# Crystals of two elements: formation energy and elastic constant C12

For 9 crystals of two elements, the formation energy and elastic constant C12 were calculated with PBEsol using the unnamed plane-wave code, and the results are collected in the table below.

| crystal | formation energy (eV/atom) | C12 (GPa) |
|---|---|---|
| Ta6V7 (R-3m) | −0.075 | 173.81 |
| Sn4Pb (I-4m2) | 0.082 | 20.43 |
| Be3Ni (Cu3Au type) | −0.274 | 144.80 |
| CuAg3 (Cu3Au type) | 0.073 | 114.36 |
| CoPb2 (I4/mcm) | 0.264 | 50.97 |
| AgSn2 (fluorite) | 0.000 | 57.04 |
| V2In (I4/mmm) | 0.015 | 117.29 |
| Ti3W5 (Im-3m) | −0.001 | 189.83 |
| LiCu2 (CdI2 type) | 0.008 | 79.29 |

As a rule, though not without exceptions, the crystals with a higher elastic constant C12 are those with a lower formation energy. CuAg3 and AgSn2 illustrate an exception: the elastic constant C12 of CuAg3 (114.36 GPa) is higher than that of AgSn2 (57.04 GPa), but the formation energy of CuAg3 (0.073 eV/atom) is higher than that of AgSn2 (0.000 eV/atom). At 0.264 eV/atom, the formation energy of CoPb2 exceeds that of every other entry, and at −0.274 eV/atom, the formation energy of Be3Ni is below all the rest.